## Table of shear modulus, mean nearest-neighbour distance and elastic constant C33 for crystals of two elements

Here we list shear modulus, mean nearest-neighbour distance and elastic constant C33 for 9 crystals of two elements. The calculations used r2SCAN+D3(BJ) and were run in VASP 6.6.1. Unlike the other values, the mean atomic mass does not come from the calculations. It is fixed by the formula.

| crystal | structure | shear modulus (GPa) | mean atomic mass (u) | mean nearest-neighbour distance (Å) | C33 (GPa) |
|---|---|---|---|---|---|
| LiBr | wurtzite | 7.2 | 43 | 2.508 | 34.27 |
| PCl3 | P6_3 | 3.4 | 34 | 2.056 | 8.66 |
| NiSe2 | P6_3mc | 21.8 | 72 | 2.374 | 58.87 |
| NbTe2 | P6_3/mmc | 20.7 | 116 | 2.796 | 53.90 |
| HgF | I4/mmm | 17.4 | 110 | 2.177 | 218.25 |
| Mg3Sb2 | P-3m1 | 21.4 | 63 | 2.861 | 90.95 |
| GeS2 | P4_2/nmc | 15.4 | 46 | 2.237 | 27.47 |
| BiSb7 | R3m | 25.4 | 133 | 2.926 | 40.39 |
| PbO2 | rutile | 47.9 | 80 | 2.160 | 283.77 |

PbO2 has the highest shear modulus in the table, 47.9 GPa. PCl3 has the lowest shear modulus, 3.4 GPa. Sorting by shear modulus roughly sorts by elastic constant C33 too. Crystals with a higher shear modulus mostly have a higher elastic constant C33. BiSb7 is an exception. Its shear modulus is higher than that of HgF (25.4 GPa against 17.4 GPa). Yet its elastic constant C33 is lower: 40.39 GPa against 218.25 GPa.